We ran LDA calculations in VASP 6.6.1 for 14 crystals of four elements. The table shows the resulting minimum direct gap, effective electron mass and effective hole mass. Before these calculations, all structures had been relaxed with PBEsol. Mean atomic masses were not calculated. They were taken from the formulas.

| crystal | structure | minimum direct gap (eV) | electron mass (mₑ) | mean atomic mass (u) | hole mass (mₑ) |
|---|---|---|---|---|---|
| ScInSi2O7 | C2 | 3.6 | 0.531 | 29.81 | 2.2 |
| YScSi2O7 | C2 | 4.8 | 1.797 | 27.46 | 2.3 |
| LaAl2BiO6 | R32 | 2.7 | 0.317 | 49.78 | 1.6 |
| ZnH4SN2 | P2_1 | 3.0 | 0.621 | 16.19 | 0.7 |
| HfSi2SnO8 | I-4m2 | 2.8 | 0.431 | 40.11 | 2.2 |
| YAlAg2H8 | I-4 | 0.7 | 0.321 | 28.31 | 0.8 |
| MgZnW2O8 | P2 | 3.1 | 1.672 | 48.78 | 2.3 |
| LaLuTa2O8 | C2 | 4.0 | 1.406 | 66.98 | 2.0 |
| YScAg2H8 | I-4 | 0.8 | 0.445 | 29.81 | 0.4 |
| BaLaBiI8 | C2 | 1.2 | 0.488 | 136.40 | 0.8 |
| LuYTa2O8 | C2 | 4.1 | 1.401 | 62.81 | 1.8 |
| Zr2HfSnO8 | Amm2 | 3.0 | 0.538 | 50.64 | 1.5 |
| HfZnSi2O7 | C2 | 4.0 | 0.508 | 37.46 | 2.7 |
| AlGa3In2N6 | P31m | 1.3 | 0.146 | 45.82 | 0.4 |

The effective electron mass tends to follow the minimum direct gap. Higher values of one mostly come with higher values of the other. The tendency does not hold for LaAl2BiO6 compared with YScAg2H8. LaAl2BiO6 has the larger minimum direct gap, 2.7 eV against 0.8 eV. Its effective electron mass of 0.317 mₑ is still smaller than the 0.445 mₑ of YScAg2H8.

HfZnSi2O7 and ZnH4SN2 are another exception. HfZnSi2O7 has the larger minimum direct gap, with 4.0 eV against 3.0 eV. Yet its effective electron mass is smaller, with 0.508 mₑ against 0.621 mₑ. The mean effective electron mass is 0.261 mₑ for the 3 crystals that contain aluminium. It is 0.894 mₑ for all other entries.